### The Poisson's ratio, Debye temperature, linear thermal expansion coefficient at 300 K and shear modulus of crystals of space group Pm-3m from calculation

We calculated the Poisson's ratio, Debye temperature, linear thermal expansion coefficient at 300 K and shear modulus of 11 crystals of space group Pm-3m with PBEsol in VASP. The table collects the results.

| crystal | Poisson's ratio | elastic Debye temperature (K) | linear thermal expansion at 300 K (×10⁻⁶/K) | shear modulus (GPa) |
|---|---|---|---|---|
| SrPb3Se4 | 0.2741 | 208 | 21.03 | 27 |
| La4P3Te | 0.2609 | 298 | 10.01 | 43 |
| CaCd3F8 | 0.3533 | 349 | 17.73 | 34 |
| Sc3HfN4 | 0.1921 | 761 | 6.64 | 184 |
| La3PbS4 | 0.3016 | 275 | 11.86 | 37 |
| ScAl3N4 | 0.1820 | 1079 | 8.86 | 195 |
| Sc3TiN4 | 0.1924 | 930 | 8.08 | 181 |
| Ca4TeSe3 | 0.2317 | 307 | 15.67 | 31 |
| Rb4BrCl3 | 0.2844 | 163 | 38.73 | 8 |
| La4Se3S | 0.2989 | 269 | 10.63 | 38 |
| Sc3ZrN4 | 0.1952 | 856 | 6.74 | 177 |

A higher Poisson's ratio mostly goes with a lower shear modulus. CaCd3F8 runs against this tendency: its Poisson's ratio is higher than that of Rb4BrCl3 (0.3533 vs. 0.2844), but its shear modulus is higher (34 GPa vs. 8 GPa).

Going down the group in Sc3TiN4 0.1924, Sc3ZrN4 0.1952, Sc3HfN4 0.1921, with only one element replaced, the Poisson's ratio shows no consistent direction. In the table, the highest Poisson's ratio belongs to CaCd3F8 (0.3533) and the lowest Poisson's ratio to ScAl3N4 (0.1820). The mean Poisson's ratio is 0.1904 for the 4 crystals that contain nitrogen and 0.2864 for the others.